For 18 crystals that contain chlorine we calculated the mean nearest-neighbour distance and minimum direct gap with revTPSS, using VASP 6.6.1, and the results are collected in the following table. Note for the mean atomic mass: it comes from the formula alone, not from the calculations.

```
crystal,structure,mean atomic mass (u),mean nearest-neighbour distance (Å),minimum direct gap (eV)
CsPbI2Cl,Pmmm,126,3.26,2.571
CsSnI2Cl,Pmmm,108,3.21,1.849
CsGeI2Cl,Pmmm,99,3.06,2.061
CsCdI2Cl,Pmmm,107,3.06,1.946
Cs2Tl2Br3Cl3,Fmm2,102,2.97,1.381
Cs2In2Br3Cl3,Fmm2,84,2.92,1.831
CaCl2,fluorite,37,2.91,5.152
Cs2YAgCl6,Fm-3m,68,2.88,4.308
Ca3PCl3,Pm-3m,37,2.84,1.944
NaCl,rock salt,29,2.83,5.381
Cs2Ga2Br3Cl3,Fmm2,75,2.78,1.985
AgCl,rock salt,72,2.76,3.074
CsMgCl3,P6_3/mmc,53,2.75,5.582
Na2HCl,R-3m,21,2.60,4.618
LaBi2ClO4,P4/mmm,82,2.43,1.559
YBi2ClO4,P4/mmm,76,2.39,1.592
Li2ClF,P4/mmm,17,2.31,6.754
LaCN2Cl,P2_1/m,43,1.86,3.727
```

Li2ClF has the largest minimum direct gap here, 6.754 eV, while Cs2Tl2Br3Cl3 has the smallest minimum direct gap, 1.381 eV. The mean atomic mass and the minimum direct gap mostly move in opposite directions here. The tendency does not hold everywhere. Compare CsPbI2Cl and YBi2ClO4: the mean atomic mass is 126 u for CsPbI2Cl and 76 u for YBi2ClO4, while the minimum direct gap is 2.571 eV for CsPbI2Cl and 1.592 eV for YBi2ClO4, so the minimum direct gap of CsPbI2Cl is larger. Among the crystals that contain bromine, 3 in all, the mean minimum direct gap is 1.732 eV, while the remaining crystals average 3.475 eV.

A calculation of this type does not establish that a crystal can be made, and some of the crystals considered here exist only on paper.